### Reading a table of shear modulus and maximum zone-centre phonon frequency without LO shift for crystals of space group Imm2

Each row of the table is one of 11 crystals of space group Imm2, and the columns give the shear modulus and maximum zone-centre phonon frequency without LO shift. These values were obtained by calculation with PET-OMAD-S+D3(BJ) in UPET.

| crystal | shear modulus (GPa) | max. phonon at Γ, no LO shift (cm⁻¹) |
|---|---|---|
| ZnHg2Te3 | 13.4 | 189.90 |
| Zn2CdHg2Te5 | 15.1 | 191.48 |
| GaIn2Sb2As | 21.9 | 230.86 |
| In3SbAsP | 21.9 | 301.71 |
| Ga3SbAsP | 35.3 | 337.84 |
| In3AsP2 | 29.1 | 338.64 |
| Al3SbAsP | 32.9 | 407.97 |
| Al3In2As4P | 30.6 | 409.80 |
| Al3In2P5 | 36.5 | 448.26 |
| YScInN3 | 108.6 | 550.62 |
| GaIn2AsN2 | 43.0 | 572.72 |

In this table, shear modulus and maximum zone-centre phonon frequency without LO shift tend to move in the same direction, with a higher shear modulus in most cases pairing with a higher maximum zone-centre phonon frequency without LO shift. Ga3SbAsP and Al3In2As4P run against this tendency. Ga3SbAsP has the higher shear modulus of the two (35.3 GPa and 30.6 GPa), while its maximum zone-centre phonon frequency without LO shift is lower (337.84 cm⁻¹ and 409.80 cm⁻¹). Going down a group for one element does not always move the shear modulus one way, as Al3SbAsP 32.9 GPa, Ga3SbAsP 35.3 GPa, In3SbAsP 21.9 GPa shows.